Table of defect formation energy and maximum shift of a host atom for carbon interstitials

The table below collects the defect formation energy and maximum shift of a host atom for 18 carbon interstitials. Every value comes from a MACE-MPA-0 calculation carried out in MACE 0.3.16.

\begin{tabular}{lrrrr}
\hline
crystal & crystal structure & defect & defect formation energy (eV) & max. shift of a host atom (Å) \\
\hline
ZrN & rock salt & C interstitial, cell of 33 atoms & 3.990 & 1.208 \\
Ti4CN3 & P4/mmm & C interstitial, cell of 33 atoms & 4.958 & 1.083 \\
FeCu2SnSe4 & I-42m & C interstitial, cell of 33 atoms & 3.137 & 1.027 \\
ScS & rock salt & C interstitial, cell of 33 atoms & 2.979 & 0.969 \\
Sr2TiNbO6 & P4/mmm & C interstitial, cell of 31 atoms & 4.307 & 0.945 \\
InN & wurtzite & C interstitial, cell of 37 atoms & 2.578 & 0.792 \\
VFe2N3 & P3m1 & C interstitial, cell of 25 atoms & 1.776 & 0.743 \\
Sb & R-3m & C interstitial, cell of 33 atoms & 3.197 & 0.626 \\
Si & R-3 & C interstitial, cell of 33 atoms & 1.881 & 0.410 \\
V & bcc & C interstitial, cell of 33 atoms & -0.438 & 0.400 \\
Ta & bcc & C interstitial, cell of 33 atoms & -1.181 & 0.377 \\
Al6Co3NiRu2 & Pmmm & C interstitial, cell of 25 atoms & 2.400 & 0.374 \\
HfTiSi4 & F222 & C interstitial, cell of 37 atoms & 2.027 & 0.270 \\
Al2Cu & C2/m & C interstitial, cell of 37 atoms & 1.025 & 0.230 \\
TiSi & Pnma & C interstitial, cell of 33 atoms & 1.205 & 0.193 \\
TaAl10Cu & R-3 & C interstitial, cell of 37 atoms & 0.851 & 0.124 \\
MnNi3 & Cu3Au type & C interstitial, cell of 33 atoms & 0.064 & 0.069 \\
Zr3O & P6\_322 & C interstitial, cell of 25 atoms & -1.661 & 0.041 \\
\hline
\end{tabular}

The maximum shift of a host atom is largest for the C interstitial in ZrN, with 1.208 Å, and smallest for the C interstitial in Zr3O, with 0.041 Å. The defect formation energies and maximum shifts of a host atom in the table broadly rise together, so that a crystal with a higher defect formation energy usually also has a larger maximum shift of a host atom. One departure from this trend is the C interstitial in TiSi: its defect formation energy of 1.205 eV is higher than that of the C interstitial in V (-0.438 eV), yet its maximum shift of a host atom, 0.193 Å, is smaller than the 0.400 Å of the C interstitial in V. A further exception is the C interstitial in Al6Co3NiRu2, which has a higher defect formation energy than the C interstitial in VFe2N3 (2.400 eV against 1.776 eV), yet its maximum shift of a host atom, at 0.374 Å, is smaller than that of the C interstitial in VFe2N3, which is 0.743 Å. The mean maximum shift of a host atom is 0.957 Å among the 4 crystals that contain nitrogen and 0.432 Å among the rest. Only neutral defects are included, and their energies are stated for atoms exchanged with the pure elements.